Below are 8 films with (100) faces that contain silicon. For each one, the table gives surface energy and density of states near the Fermi level. The values come from PBEsol calculations in GPAW 26.7.0.

```
crystal        crystal structure    film  surface energy (J/m²)  DOS within 0.2 eV of the Fermi level (states/eV per atom)
NaAlSi(100)               P4/nmm  12.3 Å                   0.67                                                      0.090
NiPdSiGe(100)             Pmn2_1   5.2 Å                   1.57                                                      0.443
TiSiGe(100)                 C2/m   6.9 Å                   1.60                                                      0.516
TiSi(100)                   Cmmm   9.0 Å                   1.76                                                      0.767
NiSi(100)                   Pmmn   7.4 Å                   1.83                                                      0.439
HfVNiSi2(100)              I-4m2   7.5 Å                   2.19                                                      0.952
TiSi2(100)                  Fddd   7.1 Å                   2.35                                                      0.636
HfTiSiC(100)              Pmn2_1   6.1 Å                   2.46                                                      0.854
```

Density of states near the Fermi level and surface energy tend to go together. Where the density of states near the Fermi level is higher, the surface energy is usually higher too. The tendency does not hold for TiSiGe(100) and NiSi(100). The density of states near the Fermi level is 0.516 states/eV per atom for TiSiGe(100) and 0.439 states/eV per atom for NiSi(100). The surface energy is 1.60 J/m² for TiSiGe(100) and 1.83 J/m² for NiSi(100), so lower for TiSiGe(100).